## Work function and mean nearest-neighbour distance of films with (0001) faces

For 11 films with (0001) faces, the work function and mean nearest-neighbour distance given here were computed at the PBEsol level using GPAW.

\begin{tabular}{lrrrr}
\hline
crystal & crystal structure & film & work function (eV) & mean nearest-neighbour distance (Å) \\
\hline
CoNi2(0001) & CdI2 type & 6.0 Å & 4.982 & 2.4249 \\
VSi2(0001) & P6\_422 & 6.3 Å & 4.250 & 2.4774 \\
WSi2(0001) & – & 9 Å, W at the surface & 4.331 & 2.4847 \\
TaSiGe(0001) & P3\_212 & 4.4 Å & 4.387 & 2.5471 \\
TaGe2(0001) & – & 9 Å, Ge at the surface & 4.412 & 2.6071 \\
Li3Ga2(0001) & R-3m & 13.8 Å & 4.338 & 2.6202 \\
Ti(0001) & hcp & 4.6 Å & 4.327 & 2.6354 \\
Ga4In2Au3(0001) & P-3m1 & 10.8 Å & 4.066 & 2.6591 \\
SbAs(0001) & – & 7 Å, As at the surface & 5.022 & 2.8018 \\
Te(0001) & P3\_121 & 7.9 Å & 4.907 & 2.9455 \\
SnBi(0001) & – & 8 Å, Sn at the surface & 4.320 & 2.9545 \\
\hline
\end{tabular}

Within this table, knowing the work function of a crystal gives little indication of its mean nearest-neighbour distance. The mean nearest-neighbour distance is largest for SnBi(0001) and smallest for CoNi2(0001), with values of 2.9545 Å and 2.4249 Å respectively.